# A survey of mean nearest-neighbour distance and density in crystals that contain germanium

Calculations with MACE-MPA-0 in MACE 0.3.16 supplied the mean nearest-neighbour distance and density for the 13 crystals that contain germanium listed here. The column for mean atomic mass stands apart from the others, since it is obtained from the formula alone.

```
crystal     structure  mean nearest-neighbour distance (Å)  density (g/cm³)  mean atomic mass (u)
EuGe2          P6/mmm                               2.8176              6.8                 99.07
GeSe2            Pbcn                               2.5258              5.0                 76.86
Co2Pt2GePb      P-6m2                               2.5117             13.6                131.31
Pt4SiGe3           R3                               2.5077             13.3                128.29
Si3Ge7Sn2        P3m1                               2.4663              4.7                 69.17
NiPdIr2Ge4         Pm                               2.4625             11.3                105.01
Cr3Ge            Cmmm                               2.4233              7.7                 57.15
Co8SiGe3         Imm2                               2.3503              8.7                 59.79
Co3Ge2          P-6m2                               2.3358              8.2                 64.41
Mg3GeO4          Cmmm                               2.1589              4.0                 26.19
HfTi2GeO8        C222                               1.9406              5.4                 39.57
Zr2GeO6          C222                               1.8569              2.8                 39.01
Ti3GeN4O2          P1                               1.8362              3.1                 30.43
```

The mean nearest-neighbour distance ranges from 1.8362 Å for Ti3GeN4O2 to 2.8176 Å for EuGe2. Crystals with a higher mean atomic mass tend, on the whole, to have a larger mean nearest-neighbour distance as well. The tendency does not hold everywhere. For Co2Pt2GePb, the mean atomic mass is 131.31 u, above the 99.07 u of EuGe2, but the mean nearest-neighbour distance of Co2Pt2GePb, 2.5117 Å, is smaller than that of EuGe2, 2.8176 Å. Not every crystal in this list is known to be obtainable, and calculations of this sort cannot decide the question. A few exist only on paper.